The table lists the band gap, electron affinity and ionisation energy of 6 films with (110) faces that contain tin. All values were calculated with LDA in GPAW.

| crystal | crystal structure | film | band gap (eV) | electron affinity (eV) | ionisation energy (eV) |
|---|---|---|---|---|---|
| SnPb2TeSe2(110) | I4/mmm | 9.2 Å | 0.20 | 4.066 | 4.268 |
| Sn(110) | diamond | 11.8 Å, H-capped | 0.35 | 4.225 | 4.572 |
| ZnSnSb2(110) | I-42d | 4.4 Å | 0.44 | 4.524 | 4.964 |
| ZnSnP2(110) | I-42d | 3.9 Å | 1.04 | 4.487 | 5.530 |
| ZrSnS4(110) | Imma | 10.2 Å | 1.09 | 5.263 | 6.351 |
| SnS2(110) | I-42d | 9.5 Å | 1.25 | 5.145 | 6.399 |

The ionisation energy and the band gap give the same ranking of the crystals. Every position agrees. Of all entries, the band gap of SnS2(110) is largest (1.25 eV). That of SnPb2TeSe2(110) is smallest (0.20 eV).